Computed density of states near the Fermi level, mean nearest-neighbour distance, work function and surface energy for a set of films with (100) faces

The following table summarises calculated density of states near the Fermi level, mean nearest-neighbour distance, work function and surface energy for 6 films with (100) faces, obtained with PBE in the unnamed code.

```json
[
  {"crystal": "Hf5C2N3(100)", "crystal structure": "R-3m", "film": "8.4 Å", "DOS within 0.2 eV of the Fermi level (states/eV per atom)": 0.5, "mean nearest-neighbour distance (Å)": 2.142, "work function (eV)": 4.794, "surface energy (J/m²)": 3.39},
  {"crystal": "NiSi(100)", "crystal structure": "Pnma", "film": "10.4 Å", "DOS within 0.2 eV of the Fermi level (states/eV per atom)": 0.4, "mean nearest-neighbour distance (Å)": 2.283, "work function (eV)": 4.839, "surface energy (J/m²)": 2.09},
  {"crystal": "Fe3Co2Pt(100)", "crystal structure": "P2/m", "film": "6.3 Å", "DOS within 0.2 eV of the Fermi level (states/eV per atom)": 0.6, "mean nearest-neighbour distance (Å)": 2.438, "work function (eV)": 4.902, "surface energy (J/m²)": 1.76},
  {"crystal": "LuNi2Ge2(100)", "crystal structure": "I4/mmm", "film": "8.1 Å", "DOS within 0.2 eV of the Fermi level (states/eV per atom)": 0.6, "mean nearest-neighbour distance (Å)": 2.448, "work function (eV)": 4.335, "surface energy (J/m²)": 1.44},
  {"crystal": "ZrGa3(100)", "crystal structure": "I4/mmm", "film": "10.0 Å", "DOS within 0.2 eV of the Fermi level (states/eV per atom)": 0.4, "mean nearest-neighbour distance (Å)": 2.752, "work function (eV)": 4.002, "surface energy (J/m²)": 1.28},
  {"crystal": "LaScTe(100)", "crystal structure": "P4/nmm", "film": "4.4 Å", "DOS within 0.2 eV of the Fermi level (states/eV per atom)": 1.7, "mean nearest-neighbour distance (Å)": 3.127, "work function (eV)": 3.146, "surface energy (J/m²)": 0.86}
]
```

Sorting the crystals by work function reveals a general tendency for the mean nearest-neighbour distance to be smaller where the work function is larger. A counterexample is provided by Fe3Co2Pt(100), whose work function of 4.902 eV is larger than the 4.794 eV of Hf5C2N3(100), while its mean nearest-neighbour distance of 2.438 Å is larger than that of Hf5C2N3(100), which is 2.142 Å.